Crystals that contain boron: band gap, density and mean nearest-neighbour distance

The table below lists the band gap, density and mean nearest-neighbour distance of 16 crystals that contain boron. All values were calculated with AM05 in VASP.

| crystal | band gap (eV) | density (g/cm³) | mean nearest-neighbour distance (Å) |
|---|---|---|---|
| BNO2 (Pmm2) | 0.302 | 2.467 | 1.432 |
| BPO4 (I-4) | 7.448 | 2.681 | 1.478 |
| BAsO4 (I-4) | 4.496 | 3.498 | 1.513 |
| ScAlBN3 (P3m1) | 2.654 | 3.410 | 1.763 |
| B2SbN (R3m) | 0.000 | 5.532 | 1.773 |
| VCrB7C (Pm) | 0.000 | 4.377 | 1.789 |
| YPd2B2C (I4/mmm) | 0.000 | 7.512 | 1.915 |
| B4SbAs3 (P-43m) | 0.939 | 5.522 | 2.106 |
| B2SbAs (P-4m2) | 0.768 | 5.771 | 2.140 |
| B4Sb3As (P-43m) | 0.761 | 5.979 | 2.169 |
| Mo3B2 (P4/mbm) | 0.000 | 9.238 | 2.186 |
| Re3B (Cmcm) | 0.000 | 19.443 | 2.219 |
| InBAs2 (R3m) | 0.000 | 5.583 | 2.225 |
| Hf3TiB4 (Cmmm) | 0.000 | 9.920 | 2.325 |
| CsBSe3 (P2_1/c) | 1.686 | 4.182 | 2.381 |
| InBSb2 (R3m) | 0.000 | 5.960 | 2.428 |

On the whole, the density increased with the mean nearest-neighbour distance, so that crystals with a larger mean nearest-neighbour distance mostly had a higher density. This did not hold for CsBSe3 and YPd2B2C. The mean nearest-neighbour distance of CsBSe3, 2.381 Å, exceeded that of YPd2B2C, 1.915 Å, but the density of CsBSe3 was lower, at 4.182 g/cm³ against 7.512 g/cm³.

InBSb2 and Re3B also departed from the tendency: the mean nearest-neighbour distance of InBSb2 was larger (2.428 Å compared with 2.219 Å), but its density (5.960 g/cm³) was lower than the density of Re3B (19.443 g/cm³). Although the mean nearest-neighbour distance of Re3B, 2.219 Å, was close to that of InBAs2, 2.225 Å, their density differed markedly, at 19.443 g/cm³ and 5.583 g/cm³.